This section collects elastic constant C11 and mean nearest-neighbour distance for 11 crystals with the cubic perovskite structure. All values are my own PBE results from GPAW.

```
crystal  C11 (GPa)  mean nearest-neighbour distance (Å)
BaTiO3       283.2                               2.1816
CsPbBr3       43.0                               3.2516
BaRuO3       266.4                               2.1898
RbSnBr3       44.6                               3.1832
CsPbI3        35.2                               3.4680
PbZrO3       295.5                               2.2616
CaMoO3       350.8                               2.1393
CsPbF3        79.0                               2.6505
CsPbCl3       50.3                               3.0972
BaTaO3       345.8                               2.2341
ZnCuH3        60.0                               1.9080
```

CaMoO3 has the highest elastic constant C11 in the table, at 350.8 GPa, and CsPbI3 the lowest, at 35.2 GPa. As a rule, a higher elastic constant C11 goes with a smaller mean nearest-neighbour distance here, with some exceptions. PbZrO3 goes against this. Its elastic constant C11 is higher than that of ZnCuH3 (295.5 GPa against 60.0 GPa), yet its mean nearest-neighbour distance is larger (2.2616 Å against 1.9080 Å).